Calculated formation energy and band gap of crystals that contain rubidium

This table summarises the formation energy and band gap of 6 crystals that contain rubidium. The values are not measured but were calculated with PBEsol in VASP 6.6.1. Of the quantities listed, only the mean atomic mass is independent of the calculations, since it is fixed by the formula. Band gaps calculated with PBEsol are usually smaller than measured ones.

```
crystal             formation energy (eV/atom)  mean atomic mass (u)  band gap (eV)
Rb4PdPt (R-3m)                            0.18                   107           0.98
RbNbNCl (P-6m2)                          -0.53                    57           0.00
Rb8GeSnS8 (F-43m)                        -0.97                    63           2.04
RbNaS (P4/nmm)                           -1.08                    47           2.34
RbCaHfNbO6 (F-43m)                       -2.98                    49           2.44
Rb3YF6 (I4/mmm)                          -3.24                    46           5.10
```

The formation energy and the band gap move in opposite directions in most cases, though not in every pair of crystals. One departure concerns Rb4PdPt and RbNbNCl. With a formation energy of 0.18 eV/atom, Rb4PdPt exceeds RbNbNCl (-0.53 eV/atom), while its band gap, at 0.98 eV, is larger than that of RbNbNCl, at 0.00 eV. Within this set, the largest band gap belongs to Rb3YF6 (5.10 eV), while the smallest band gap is found for RbNbNCl (0.00 eV).